## Table of change in volume per atom, distance to the site's neighbours and substitution energy for gallium-doped crystals

This table holds calculated change in volume per atom, distance to the site's neighbours and substitution energy for 15 gallium-doped crystals. I ran the calculations in SevenNet at the SevenNet-l3i5 level.

| crystal | crystal structure | defect | change in volume (%) | mean distance to neighbours (Å) | substitution energy (eV) |
|---|---|---|---|---|---|
| YZn | CsCl type | Ga-doped, cell of 32 atoms | 0.035 | 3.10 | −0.5 |
| InN | wurtzite | Ga-doped, cell of 36 atoms | −1.708 | 2.01 | −0.9 |
| NiSi2 | fluorite | Ga-doped, cell of 24 atoms | 0.548 | 2.41 | −0.1 |
| PtIr7 | Cmmm | Ga-doped, cell of 32 atoms | −0.279 | 2.74 | −1.0 |
| Zn3CdSeS3 | R3m | Ga-doped, cell of 32 atoms | −1.273 | 2.37 | 0.0 |
| NaZnAs | P4/nmm | Ga-doped, cell of 24 atoms | 1.316 | 2.60 | 0.2 |
| NbPbO3 | cubic perovskite | Ga-doped, cell of 40 atoms | −0.559 | 2.96 | 0.0 |
| Si3Sn | P-4m2 | Ga-doped, cell of 32 atoms | −1.176 | 2.47 | −0.4 |
| MoSi4C5 | P3m1 | Ga-doped, cell of 40 atoms | 1.199 | 2.02 | 1.4 |
| Si2Sn | Cm | Ga-doped, cell of 36 atoms | −1.235 | 2.52 | −0.3 |
| TiPt3Si4 | Pm | Ga-doped, cell of 32 atoms | 0.810 | 2.70 | −0.1 |
| Si11Ge5 | Pm | Ga-doped, cell of 32 atoms | 0.277 | 2.44 | 0.1 |
| Si2N2O | Cmc2_1 | Ga-doped, cell of 30 atoms | 2.380 | 1.88 | 3.4 |
| Si3Ge2 | C2/m | Ga-doped, cell of 30 atoms | 0.406 | 2.45 | 0.1 |
| CoNiSi4 | Pmmn | Ga-doped, cell of 24 atoms | 1.048 | 2.58 | 0.3 |

I find that a larger change in volume per atom usually goes with a higher substitution energy here. I note Ga-doped YZn and Ga-doped Zn3CdSeS3 as one departure from the rule. The change in volume per atom of Ga-doped YZn (0.035 %) is larger than that of Ga-doped Zn3CdSeS3 (−1.273 %), and still its substitution energy, −0.5 eV, is lower than 0.0 eV. All defects are treated as neutral. Their energies refer to exchange of atoms with the pure elements.